## Calculated density of states near the Fermi level, work function and mean nearest-neighbour distance for films that contain ruthenium

Let's start with the table. It has 11 films that contain ruthenium, and the density of states near the Fermi level, work function and mean nearest-neighbour distance for each come from calculations with PBEsol in Quantum ESPRESSO 7.5.

| crystal | crystal structure | film | DOS within 0.2 eV of the Fermi level (states/eV per atom) | work function (eV) | mean nearest-neighbour distance (Å) |
|---|---|---|---|---|---|
| NiPtRu2(110) | Pmmm | 8.7 Å | 1.565 | 5.391 | 2.51 |
| RhRu(001) | C2/m | 12.3 Å | 1.337 | 5.140 | 2.60 |
| RuRe(10-10) | R-3m | 3.9 Å | 1.320 | 4.817 | 2.50 |
| ZnRu2Ge(110) | P4/mmm | 8.4 Å | 1.224 | 4.800 | 2.53 |
| IrRu(11-20) | R-3m | 9.4 Å | 1.203 | 4.861 | 2.60 |
| Ir3Ru2(111) | – | 11 Å, Ru at the surface | 1.154 | 5.237 | 2.63 |
| BaRu2As2(101) | I4/mmm | 7.8 Å | 0.956 | 4.224 | 2.59 |
| HfTiCuRu(110) | P4mm | 6.6 Å | 0.886 | 4.263 | 2.59 |
| TiRu(110) | – | 9 Å, Ti at the surface | 0.698 | 4.648 | 2.57 |
| ZrRuAs(10-10) | P-62m | 22.7 Å | 0.660 | 3.733 | 2.58 |
| SrRu2As2(100) | I4/mmm | 6.3 Å | 0.643 | 4.028 | 2.56 |

The work function spans from 3.733 eV for ZrRuAs(10-10) up to 5.391 eV for NiPtRu2(110). There's a tendency here. Where the density of states near the Fermi level is higher, the work function is usually larger as well. Against the trend, RuRe(10-10) has a higher density of states near the Fermi level than Ir3Ru2(111), 1.320 states/eV per atom against 1.154 states/eV per atom, and a work function that is smaller, 4.817 eV against 5.237 eV. There is another exception in BaRu2As2(101) and TiRu(110). Of the two, BaRu2As2(101) has the higher density of states near the Fermi level, 0.956 states/eV per atom against 0.698 states/eV per atom, yet its work function is smaller than that of TiRu(110): 4.224 eV compared with 4.648 eV.